Listed are 15 crystals that contain lead and their bulk modulus, Poisson's ratio and formation energy. The calculations used PET-OMat-S+D3(BJ) and were carried out in UPET.

```
crystal	structure	bulk modulus (GPa)	Poisson's ratio	formation energy (eV/atom)
BaPb2P2	P-3m1	38.03	0.38	-0.344
Cs2GePbI6	Fm-3m	19.75	0.29	-1.193
SnPbCl6	R3	12.41	0.32	-1.325
TiPbBr6	R3	12.66	0.29	-1.340
Cs4Sn3PbBr12	Im-3m	21.48	0.32	-1.506
MgPbN2	R-3m	139.01	0.23	0.057
TiPbCl6	R3	13.48	0.31	-1.676
SnPbBr6	R3	12.31	0.30	-1.042
Mg2PbI3Br3	Pm	17.03	0.29	-1.369
Cs4SnPb3Br12	Im-3m	20.87	0.32	-1.528
MgPbP2	I-42d	52.05	0.33	-0.056
Si3Ge4Pb	Amm2	57.49	0.26	0.166
CsRbPb2Cl6	Pmn2_1	17.63	0.30	-1.789
MgPb3I8	P2/m	13.87	0.29	-1.039
HgPbTe2	R3m	19.77	0.34	-0.048
```

No clear trend links the formation energies to the Poisson's ratios in these data. At one end of the Poisson's ratio column stands BaPb2P2 with 0.38. At the other end stands MgPbN2 with 0.23.